This table holds calculated band gap and formation energy for 14 crystals that contain zinc. I ran the calculations in CP2K at the LDA level. I did not calculate the mean atomic mass. It follows directly from the formula of each crystal.

```
crystal     structure  band gap (eV)  mean atomic mass (u)  formation energy (eV/atom)
Zn5Cu3O8         Amm2            0.0                  40.3                     -1.2149
Zn2HgBiP         P4mm            0.0                 114.3                      0.1356
ZnHg3Se2S2         Pm            0.0                 111.2                     -0.3594
Zn2HgSbP         P4mm            0.0                  96.8                      0.1477
Zn3SeS2          P2/m            0.0                  56.5                     -0.5736
ZnCu3O4          P4mm            0.0                  40.0                     -0.7265
Zn2AsI           P3m1            0.2                  83.1                     -0.3460
MgZn2CdO4        Amm2            0.6                  41.4                     -1.7212
Mg2Zn2CdO5         Cm            1.0                  37.2                     -1.9500
Zn3Se2S          Imm2            1.4                  64.4                     -0.7665
Zn5Se2S3           Cm            1.5                  58.1                     -0.8272
MgZnI2Br2        Pmm2            2.1                  83.9                     -1.2504
Mg5ZnO6          C2/m            3.5                  23.6                     -2.6394
La2ZrZnO6         R-3            3.9                  53.0                     -3.2942
```

No crystal here has a formation energy above that of Zn2HgSbP (0.1477 eV/atom) or below that of La2ZrZnO6 (-3.2942 eV/atom). I find that a larger band gap usually goes with a lower formation energy here. I note Zn2AsI and Zn5Cu3O8 as one departure from the rule. The band gap of Zn2AsI (0.2 eV) is larger than that of Zn5Cu3O8 (0.0 eV), and still its formation energy, -0.3460 eV/atom, is higher than -1.2149 eV/atom. I split the table into the 6 crystals that contain oxygen and the others. The mean formation energy is -1.9244 eV/atom for the first group and -0.4800 eV/atom for the second.